The table lists the minimum direct gaps of 9 crystals that contain bismuth, calculated with HSE06+D3(BJ) in VASP 6.6.1. Structure relaxation had been done earlier with r2SCAN. The mean atomic masses were derived from the formulas alone.

\begin{tabular}{lrr}
\hline
crystal & minimum direct gap (eV) & mean atomic mass (u) \\
\hline
Rb3Bi (Fm-3m) & 0.66 & 116.35 \\
AlBiO3 (cubic perovskite) & 2.94 & 56.79 \\
NaBiS2 (Fdd2) & 1.83 & 74.02 \\
NaBiS2 (I4\_1/amd) & 1.33 & 74.02 \\
Si3Bi4 (P-43m) & 0.51 & 131.45 \\
NaBiS2 (R-3m) & 2.26 & 74.02 \\
Li3Bi (Fm-3m) & 1.60 & 57.45 \\
Cs3Bi (Fm-3m) & 1.18 & 151.93 \\
K3Bi (Fm-3m) & 0.68 & 81.57 \\
\hline
\end{tabular}

Of all entries, AlBiO3 gave the largest minimum direct gap (2.94 eV) and Si3Bi4 the smallest (0.51 eV). The mean atomic mass mostly fell as the minimum direct gap rose across the table. NaBiS2 (R-3m) and Li3Bi went against this tendency. NaBiS2 (R-3m) had the larger minimum direct gap (2.26 eV against 1.60 eV), yet its mean atomic mass (74.02 u) was higher than that of Li3Bi (57.45 u). Replacing one element by the next in its group did not shift the minimum direct gap the same way each time, as K3Bi 0.68 eV, Rb3Bi 0.66 eV, Cs3Bi 1.18 eV showed.